### Films that contain silver: maximum atomic spin moment and mean nearest-neighbour distance

For 9 films that contain silver, maximum atomic spin moment and mean nearest-neighbour distance were calculated with PBEsol, using VASP 6.6.1. The results are collected below.

| crystal | crystal structure | film | max. spin moment of an atom (μB) | mean nearest-neighbour distance (Å) |
|---|---|---|---|---|
| CeAgSb2(100) | P4/nmm | 8.7 Å | 0.79 | 2.9240 |
| TiAg3(111) | Cu3Au type | 9.4 Å | 1.37 | 2.8011 |
| CoAgIr(100) | Imm2 | 6.7 Å | 2.02 | 2.4952 |
| Al2CoAg(110) | – | 8 Å, Al at the surface | 0.07 | 2.4895 |
| CoAg(11-20) | R-3m | 6.7 Å | 1.83 | 2.4678 |
| CoCuAg2(110) | P4mm | 3.8 Å | 1.77 | 2.4538 |
| Co2Cu2Ag(001) | C2/m | 4.3 Å | 1.85 | 2.4288 |
| Ni2CuAg(001) | – | 8 Å, Ag at the surface | 0.33 | 2.4274 |
| Co2Ag(110) | I4/mmm | 9.4 Å | 1.78 | 2.4011 |

The table shows no clear relation between maximum atomic spin moment and mean nearest-neighbour distance. No crystal in the table exceeds the mean nearest-neighbour distance of CeAgSb2(100), 2.9240 Å, and none falls below that of Co2Ag(110), 2.4011 Å.